**Worked example on crystals of two elements: minimum direct gaps**

The values in the table were not taken from experiment but calculated with PW91 in FLEUR: they gave the minimum direct gaps of 9 crystals of two elements. The structures used here had first been relaxed with a different method, rev-vdW-DF2. We obtained the mean atomic mass from the formula of each crystal, not from the calculations.

```
crystal  structure  minimum direct gap (eV)  mean atomic mass (u)
SnSe          Pnma                     0.72                 98.84
GaN       P6_3/mmc                     1.68                 41.87
PbO         P4/nmm                     2.20                111.60
BN            Fmm2                     4.50                 12.41
BN           P-6m2                     4.43                 12.41
BN        P6_3/mmc                     3.55                 12.41
MoTe2     P6_3/mmc                     1.03                117.05
GeS           Pnma                     1.21                 52.34
SnO         Cmc2_1                     1.66                 67.35
```

Crystals with a higher mean atomic mass mostly had a smaller minimum direct gap, though the tendency was not strict. One exception was PbO. Its mean atomic mass of 111.60 u was higher than the 52.34 u of GeS, but its minimum direct gap of 2.20 eV was larger than the 1.21 eV of GeS.

Reading down the column, we found the largest minimum direct gap for BN (Fmm2) (4.50 eV) and the smallest minimum direct gap for SnSe (0.72 eV). For the 3 entries that contain boron, the mean minimum direct gap came to 4.16 eV, whereas the other entries gave 1.42 eV.